**Elastic constant C11 and bulk modulus of crystals of space group I4mm, calculated values**

Below are 15 crystals of space group I4mm with their elastic constant C11 and bulk modulus. The values were calculated with SevenNet-0, using SevenNet.

| crystal | C11 (GPa) | bulk modulus (GPa) |
|---|---|---|
| YScInN3 | 285.0 | 163 |
| W3MoSi7Ge | 257.9 | 201 |
| TiTaMo | 248.2 | 192 |
| MoSiGe | 240.9 | 190 |
| Sr3ZrRuO7 | 226.1 | 125 |
| CoNiRuSi6 | 168.2 | 155 |
| BaSrIrO4 | 146.7 | 109 |
| BaFe2AsP | 138.4 | 65 |
| BaCo2AsP | 129.7 | 75 |
| ErMn2AlAs | 105.3 | 87 |
| GdMn2AlAs | 104.1 | 88 |
| SmMn2AlAs | 92.9 | 78 |
| LaAl3Hg | 85.5 | 73 |
| LaIn2SiGe | 70.6 | 55 |
| BaIn2AuGe | 47.0 | 39 |

The elastic constant C11 is highest for YScInN3 (285.0 GPa) and lowest for BaIn2AuGe (47.0 GPa). In most cases, the crystal with the higher bulk modulus also has the higher elastic constant C11. Not every pair follows the tendency. GdMn2AlAs has a higher bulk modulus than BaFe2AsP (88 GPa against 65 GPa), yet its elastic constant C11 of 104.1 GPa is lower than the 138.4 GPa of BaFe2AsP. The mean elastic constant C11 is 249.0 GPa for the 3 crystals that contain molybdenum and 133.3 GPa for the remainder.